For 10 crystals that contain selenium, the band gap and effective electron mass were computed with LDA in VASP, and the results appear in the table. Before these calculations, the crystal structures had been relaxed with PBE. Unlike the other columns, the mean atomic mass required no calculation beyond the formula.

```
crystal             band gap (eV)  electron mass (mₑ)  mean atomic mass (u)
AlGaSeO6 (P-42_1m)          0.439                0.26                    30
Si3Se2O4 (C2)               2.328                0.43                    34
Ge3Se2O4 (C2)               0.860                0.30                    49
Zn3CdSeS3 (Cm)              1.213                0.12                    60
Zn2CdSe2S (Cm)              0.738                0.08                    72
Zn5TeSe3S (Imm2)            0.749                0.08                    72
Ga2Se3 (Cc)                 0.816                0.12                    75
Li2TaNbSe6 (R3)             0.325                0.33                    76
Zr3TiSe8 (Amm2)             0.426                1.14                    79
In4Te2SeS (Pm)              0.624                0.22                   103
```

Averaged over the 3 crystals that contain zinc, the effective electron mass came to 0.09 mₑ. For the others it was 0.40 mₑ. In this table, the band gap and the effective electron mass showed no clear relation to each other.

Band gaps calculated with LDA are usually smaller than measured ones. The calculations left open whether all of these crystals could be made. A few existed only as predictions on paper.